Listing of density of states near the Fermi level and work function for films with (010) faces

The table lists density of states near the Fermi level and work function for 14 films with (010) faces, calculated with r2SCAN in GPAW. A prior relaxation with PBEsol supplies the structures used here.

| crystal | crystal structure | film | DOS within 0.2 eV of the Fermi level (states/eV per atom) | work function (eV) |
|---|---|---|---|---|
| CuAsS(010) | Pnma | 7.5 Å | 0.27 | 5.181 |
| TaIrSi(010) | Pnma | 5.7 Å | 0.56 | 4.742 |
| TaMo(010) | – | 14 Å, Ta at the surface | 0.73 | 4.724 |
| TaNb(010) | Cmmm | 18.6 Å | 1.21 | 4.704 |
| WSiGe(010) | Pmmn | 4.0 Å | 1.00 | 4.553 |
| NiPdSi2(010) | Pmc2_1 | 11.7 Å | 0.44 | 4.284 |
| TiAl3CuPt(010) | Amm2 | 5.5 Å | 0.53 | 4.189 |
| Ti2Al3Ir(010) | – | 12 Å, Ir at the surface | 0.68 | 4.170 |
| Pt2Ge3Pb(010) | – | 12 Å, Pb at the surface | 0.47 | 4.159 |
| TaAl2Pt(010) | Pmc2_1 | 11.3 Å | 0.68 | 4.061 |
| HfTa2V2C5(010) | Immm | 8.8 Å | 0.35 | 3.591 |
| TiSi(010) | – | 8 Å, Ti at the surface | 0.74 | 3.553 |
| Ba2SiGe(010) | – | 8 Å, Si at the surface | 0.76 | 3.197 |
| CsRb(010) | – | 13 Å, Cs at the surface | 0.99 | 2.158 |

The largest work function belongs to CuAsS(010) (5.181 eV), the smallest to CsRb(010) (2.158 eV). The table shows no consistent connection between work function and density of states near the Fermi level. With almost equal work functions (4.742 eV and 4.704 eV), TaIrSi(010) and TaNb(010) still differ clearly in density of states near the Fermi level: 0.56 states/eV per atom against 1.21 states/eV per atom.